Point defects in crystals that contain aluminium: density of states near the Fermi level, distance to the site's neighbours and change in volume per atom

Listed below are 10 point defects in crystals that contain aluminium together with their density of states near the Fermi level, distance to the site's neighbours and change in volume per atom. These values were obtained from calculations with PBE performed in VASP.

| crystal | crystal structure | defect | DOS within 0.4 eV of the Fermi level (states/eV per atom) | mean distance to neighbours (Å) | change in volume (%) |
|---|---|---|---|---|---|
| Ta3Al5 | Pmmm | 10% Sn | 0.5 | 2.93 | 2.541 |
| Nb2AlC | R-3m | 25% Ga | 0.5 | 3.02 | −0.270 |
| Ti6Al16Ir7 | Fm-3m | Sn-doped, cell of 29 atoms | 0.4 | 2.75 | 1.896 |
| MgAl | R-3m | In-doped, cell of 32 atoms | 0.4 | 3.11 | 1.544 |
| AlNi | P4/mmm | Cu-doped, −1% biaxial strain in the (001) plane, cell of 32 atoms | 0.4 | 2.53 | 0.420 |
| AlFeCo2 | Heusler | Mn-doped, cell of 32 atoms | 0.4 | 2.49 | −0.003 |
| Al3Ru2 | I4/mmm | Ga-doped, cell of 25 atoms | 0.3 | 2.82 | 0.149 |
| Al3Cu2 | P-3m1 | 5.56% Sn | 0.3 | 2.86 | 2.562 |
| AlGa3Bi2As2 | Pm | 16.7% Si | 0.2 | 2.63 | 0.325 |
| Al2Ga2AsN3 | P3m1 | Cd-doped, cell of 32 atoms | 0.1 | 2.23 | 1.218 |

The change in volume per atom ranged from −0.270 % for Nb2AlC with 25% Ga to 2.562 % for Al3Cu2 with 5.56% Sn. The change in volume per atom did not follow the distance to the site's neighbours in any recognizable way among these crystals.